This table reports calculated band gap and effective hole mass for 17 crystals of space group Amm2. The calculations were made with PBE in VASP.

<table>
<tr><th>crystal</th><th>band gap (eV)</th><th>hole mass (mₑ)</th></tr>
<tr><td>Mg2Zn2SeS3</td><td>2.1</td><td>0.50</td></tr>
<tr><td>Al3GaSbAs2P</td><td>0.7</td><td>0.16</td></tr>
<tr><td>KHf2BiO6</td><td>3.5</td><td>1.81</td></tr>
<tr><td>Al4AsP3</td><td>1.3</td><td>0.30</td></tr>
<tr><td>Sc2Al3InN6</td><td>0.6</td><td>0.58</td></tr>
<tr><td>BaCaTi2O6</td><td>2.3</td><td>1.35</td></tr>
<tr><td>Ag4SeS</td><td>0.7</td><td>0.40</td></tr>
<tr><td>RbScHf2O6</td><td>3.4</td><td>1.84</td></tr>
<tr><td>CaTiO3</td><td>2.3</td><td>1.32</td></tr>
<tr><td>AlIn3P4</td><td>0.9</td><td>0.17</td></tr>
<tr><td>KLuSn2O6</td><td>1.0</td><td>1.64</td></tr>
<tr><td>MgCd3Se4</td><td>0.9</td><td>0.25</td></tr>
<tr><td>KHf2AlS5O</td><td>1.1</td><td>0.88</td></tr>
<tr><td>Ca8Bi3SbO2</td><td>0.9</td><td>0.20</td></tr>
<tr><td>CsLuTi2O6</td><td>2.8</td><td>1.87</td></tr>
<tr><td>Si7Ge</td><td>0.5</td><td>0.20</td></tr>
<tr><td>MgCd3Te4</td><td>0.9</td><td>0.20</td></tr>
</table>

Where one crystal has a larger effective hole mass than another, its band gap is in most cases larger too. Sc2Al3InN6 does not fit this tendency: its effective hole mass is larger than that of AlIn3P4 (0.58 mₑ against 0.17 mₑ), yet its band gap is smaller (0.6 eV against 0.9 eV). Ag4SeS and Ca8Bi3SbO2 form another exception. In my results the effective hole mass of Ag4SeS is 0.40 mₑ and that of Ca8Bi3SbO2 is 0.20 mₑ, making it the larger effective hole mass of the two. The band gap of Ag4SeS, however, is 0.7 eV, which is smaller than the 0.9 eV found for Ca8Bi3SbO2. Among these crystals, the effective hole mass reaches its maximum of 1.87 mₑ for CsLuTi2O6 and its minimum of 0.16 mₑ for Al3GaSbAs2P. Crystals that contain oxygen, of which there are 8, average 1.36 mₑ in effective hole mass, while the others average 0.31 mₑ. With PBE, calculated band gaps tend to be smaller than the measured values. Such calculations cannot establish that all of these crystals can be made. Some of them have only been described on paper.